Below are 9 sheets that contain chlorine. The in-plane Young's modulus and mean nearest-neighbour distance in the table come from SevenNet-0 calculations run in SevenNet.

```
crystal,in-plane Young's modulus (N/m),mean nearest-neighbour distance (Å)
GaCl3,24,2.394
InCl,9,2.907
BiClO,74,2.590
CrClO,88,2.142
BiCl3,7,2.753
VCr3Cl4O4,71,2.148
MgCl2,23,2.471
ScCl3,16,2.508
VCrCl2O2,69,2.157
```

There is a tendency for the mean nearest-neighbour distance to be smaller where the in-plane Young's modulus is higher. BiClO and GaCl3 go against this: the in-plane Young's modulus of BiClO is higher (74 N/m against 24 N/m), yet its mean nearest-neighbour distance is larger (2.590 Å against 2.394 Å). The mean nearest-neighbour distance ranges from 2.142 Å for CrClO up to 2.907 Å for InCl.